Below are mean nearest-neighbour distance, formation energy and density of 10 crystals that contain strontium, calculated with PET-OMat-S using UPET 0.3.1. Unlike the other columns, the mean atomic mass needs no calculation beyond the formula.

| crystal | mean atomic mass (u) | mean nearest-neighbour distance (Å) | formation energy (eV/atom) | density (g/cm³) |
|---|---|---|---|---|
| SrIn2Si2 (P4mm) | 75 | 2.85 | 0.0146 | 4.065 |
| SrAl2Ag (P4/mmm) | 62 | 2.95 | -0.0762 | 4.643 |
| SrLi2PbN2 (Fmmm) | 56 | 2.17 | -0.2124 | 5.248 |
| SrEuSi4 (I-4m2) | 59 | 2.59 | -0.4360 | 4.447 |
| SrLiAl2InP4 (P-42m) | 43 | 2.48 | -0.5419 | 2.977 |
| Sr2FeWSe6 (Fm-3m) | 89 | 2.70 | -0.6619 | 5.886 |
| SrCuP (P6_3/mmc) | 61 | 2.65 | -0.8305 | 4.810 |
| BaSrNi2S6 (P-3m1) | 53 | 2.47 | -0.8752 | 4.176 |
| SrGa2S4 (Cccm) | 51 | 2.42 | -1.1653 | 3.448 |
| Sr2NbInS6 (Pmm2) | 58 | 2.54 | -1.1862 | 3.607 |

Crystals with a larger mean nearest-neighbour distance mostly have a higher mean atomic mass as well. SrLiAl2InP4 and SrLi2PbN2 go against this: SrLiAl2InP4 has the larger mean nearest-neighbour distance of the two (2.48 Å against 2.17 Å), yet its mean atomic mass is lower, 43 u against 56 u. The largest mean nearest-neighbour distance in the table belongs to SrAl2Ag, at 2.95 Å, and the smallest to SrLi2PbN2, at 2.17 Å.

Whether each of these crystals can be made is not settled by such calculations, and some of them exist only on paper.